In the table below, 8 crystals of space group I4/mmm are listed together with their density of states near the Fermi level and volume per atom, which were calculated with LDA using VASP.

```
crystal     DOS within 0.2 eV of the Fermi level (states/eV per atom)  volume per atom (Å³)
CaMg2                                                           0.562                 26.34
Hg2SnTeSe2                                                      0.297                 24.83
SrAg2Sn2                                                        0.318                 24.01
Au4WO4                                                          0.441                 14.87
Al3Mo                                                           0.746                 14.58
HfTi2CN2                                                        0.357                 10.15
Ti2Nb2CN3                                                       0.407                  9.92
TiH2                                                            0.361                  6.81
```

No clear relation between the density of states near the Fermi level and the volume per atom is seen in this table. Of the crystals listed, Al3Mo has the highest density of states near the Fermi level, at 0.746 states/eV per atom, and Hg2SnTeSe2 the lowest, at 0.297 states/eV per atom.